The elastic constant C11, elastic constant C44 and band gap of selected crystals that contain silver, as calculated

What follows is a table of elastic constant C11, elastic constant C44 and band gap for 8 crystals that contain silver, computed with Quantum ESPRESSO 7.5 at the PBEsol level.

```
crystal     structure  C11 (GPa)  C44 (GPa)  band gap (eV)
Al3Ag           P-6m2     143.02         32           0.00
AgCNO             R3m      30.39          2           1.72
AlAgS2           P3m1     134.90         24           1.77
Ag3Hg      Cu3Au type     130.30         43           0.00
CuAg3      Cu3Au type     157.97         60           0.00
TiInAg2       Heusler     123.85         78           0.00
LiAgTe   half-Heusler      60.03         21           0.68
YAgS2            R-3m     141.21          7           1.86
```

Across the table, crystals with a higher elastic constant C44 tend to have a smaller band gap, although the trend is not strict. An example that runs the other way is AlAgS2, whose elastic constant C44 of 24 GPa is higher than the 2 GPa of AgCNO, while its band gap, 1.77 eV, is larger than the 1.72 eV found for AgCNO.